Using VASP, we computed the mean nearest-neighbour distance and density of 10 crystals that contain bismuth at the TPSS level. The results are listed in the table. The column for the mean atomic mass contains values derived from the chemical formulae, not from the calculations.

| crystal | structure | mean atomic mass (u) | mean nearest-neighbour distance (Å) | density (g/cm³) |
|---|---|---|---|---|
| TlBi2 | P6/mmm | 207.4 | 3.322 | 10.9 |
| LaBi3 | Cu3Au type | 191.5 | 3.530 | 10.2 |
| Bi2O3 | Pn-3m | 93.2 | 2.400 | 9.1 |
| BiSb | rock salt | 165.4 | 3.182 | 8.5 |
| BiSb | R3m | 165.4 | 3.021 | 8.2 |
| Ba2TaBiO6 | P4/mmm | 76.1 | 2.264 | 7.9 |
| CaZrBi2 | R-3m | 137.3 | 3.063 | 7.6 |
| KBi2 | cubic Laves | 152.4 | 3.579 | 6.9 |
| KBiS2 | R-3m | 78.0 | 2.953 | 4.7 |
| BiAsO4 | I-4 | 58.0 | 1.807 | 3.8 |

A larger mean nearest-neighbour distance is, for most of the crystals, accompanied by a higher mean atomic mass. Comparing KBi2 and TlBi2 shows a deviation from this behaviour, since KBi2 combines a larger mean nearest-neighbour distance (3.579 Å against 3.322 Å) with a mean atomic mass that is lower (152.4 u against 207.4 u). The mean nearest-neighbour distance ranges from 1.807 Å for BiAsO4 to 3.579 Å for KBi2.